**Calculated longitudinal speed of sound and mean nearest-neighbour distance, crystals of space group P4/mmm**

Below are 13 crystals of space group P4/mmm with their longitudinal speed of sound and mean nearest-neighbour distance. All values are calculated: PET-OMat-S, run in UPET.

```
crystal	longitudinal speed of sound (km/s)	mean nearest-neighbour distance (Å)
Cd7Pb	2.200	3.19
BaPd2Sb2	3.432	2.91
Ba2SeS	3.852	3.29
AlInPt5	3.911	2.62
Zn2TeSe	4.045	2.78
Al4CoNiPt2	5.170	2.60
CoPdSi2	5.173	2.48
Co9Ni2Pt	5.250	2.48
ZnCdO2	5.295	2.29
Fe5Co3Pd2	5.418	2.52
TiTaPb2O6	5.419	2.16
Al6CoPtRh4	5.740	2.58
TiTaC2	7.370	2.20
```

Ba2SeS has the largest mean nearest-neighbour distance in the table, 3.29 Å. TiTaPb2O6 has the smallest, 2.16 Å. A higher longitudinal speed of sound tends to go with a smaller mean nearest-neighbour distance, though not in every case. Compare Al6CoPtRh4 and ZnCdO2. The longitudinal speed of sound of Al6CoPtRh4 is higher (5.740 km/s against 5.295 km/s), but its mean nearest-neighbour distance, 2.58 Å, is larger than that of ZnCdO2, 2.29 Å.